Oxygen interstitials: maximum gap near the Fermi level, maximum atomic spin moment and maximum shift of a host atom

Below are the maximum gap near the Fermi level, maximum atomic spin moment and maximum shift of a host atom of 11 oxygen interstitials. All values were calculated with PBE in the unnamed code.

| crystal | crystal structure | defect | max. gap near the Fermi level (eV) | max. spin moment of an atom (μB) | max. shift of a host atom (Å) |
|---|---|---|---|---|---|
| Ba2MnO3 | C2/c | O interstitial, cell of 25 atoms | 0.4 | 3.661 | 1.02 |
| CsFeS2 | Immm | O interstitial, cell of 33 atoms | 0.5 | 2.684 | 0.23 |
| MnO | R-3m | O interstitial, +4.5% biaxial strain in the (0001) plane, cell of 33 atoms | 0.5 | 3.945 | 0.72 |
| MnNiO3 | R-3 | O interstitial, cell of 41 atoms | 0.7 | 2.246 | 0.67 |
| NiSb2O4 | P4_2/mbc | O interstitial, cell of 29 atoms | 0.7 | 1.553 | 0.21 |
| SrTiO3 | cubic perovskite | O interstitial, cell of 41 atoms | 1.2 | 1.088 | 0.31 |
| NaMnO2 | P2/c | O interstitial, cell of 33 atoms | 1.4 | 3.047 | 0.71 |
| TiVP4O14 | P1 | O interstitial, cell of 41 atoms | 1.6 | 0.772 | 0.85 |
| MnCO3 | R-3c | O interstitial, cell of 41 atoms | 1.8 | 4.173 | 0.73 |
| BaSrHf2O6 | Cmmm | O interstitial, cell of 31 atoms | 2.6 | 1.079 | 0.52 |
| Gd2O3 | Ia-3 | O interstitial, cell of 41 atoms | 2.7 | 6.790 | 0.22 |

The O interstitial in Gd2O3 has the largest maximum gap near the Fermi level in the table, 2.7 eV, and the O interstitial in Ba2MnO3 has the smallest, 0.4 eV. For these crystals, knowing the maximum shift of a host atom says little about the maximum gap near the Fermi level. With a maximum shift of a host atom of 0.72 Å, the O interstitial in MnO is very close to the O interstitial in MnCO3 (0.73 Å), but its maximum gap near the Fermi level of 0.5 eV differs clearly from the 1.8 eV of the O interstitial in MnCO3.